**Distance to the site's neighbours, substitution energy and change in volume per atom of point defects in crystals that contain germanium**

PET-OMat-S+D3(BJ) calculations with UPET were performed for 11 point defects in crystals that contain germanium, and the resulting distance to the site's neighbours, substitution energy and change in volume per atom are given in the table.

| crystal | crystal structure | defect | mean distance to neighbours (Å) | substitution energy (eV) | change in volume (%) |
|---|---|---|---|---|---|
| GeO2 | P4_12_12 | Nb-doped, cell of 24 atoms | 1.8857 | −1.307 | 5.8 |
| SiGe3O8 | C2 | Al-doped, cell of 24 atoms | 1.7564 | −1.049 | 2.9 |
| Co4Si3Ge | R3 | In-doped, cell of 32 atoms | 2.6292 | 1.639 | 2.0 |
| SiGe | P3m1 | Sn-doped, cell of 36 atoms | 2.5490 | 0.421 | 1.4 |
| Si2Ge3SnN8 | R3m | Al-doped, cell of 28 atoms | 2.0113 | 0.739 | 1.2 |
| SiGe5N8 | Pm | Al-doped, cell of 28 atoms | 1.8424 | −1.448 | 0.2 |
| Sr2GeS4 | P2_1/m | Pb-doped, cell of 28 atoms | 3.0069 | 3.540 | 0.0 |
| TiPtGe | half-Heusler | Cu-doped, cell of 24 atoms | 2.5035 | 1.907 | −1.5 |
| Ge3N4 | Fd-3m | Si-doped, cell of 28 atoms | 1.8084 | −1.805 | −1.6 |
| Ge2SnO6 | C2/c | Ga-doped, cell of 36 atoms | 2.0318 | 1.063 | −1.9 |
| GeC7 | P-43m | B-doped, cell of 64 atoms | 1.5996 | −4.211 | −2.3 |

With 3.0069 Å, the distance to the site's neighbours of Pb-doped Sr2GeS4 is the largest in the set. The smallest distance to the site's neighbours, 1.5996 Å, is calculated for B-doped GeC7. A larger distance to the site's neighbours is generally accompanied by a higher substitution energy, although the trend is not strict. An exception is provided by Sn-doped SiGe and Ga-doped Ge2SnO6: Sn-doped SiGe has the larger distance to the site's neighbours (2.5490 Å against 2.0318 Å), yet its substitution energy is lower (0.421 eV against 1.063 eV). Neutral defects are considered, with energies referenced to the pure elements as the source and sink of atoms.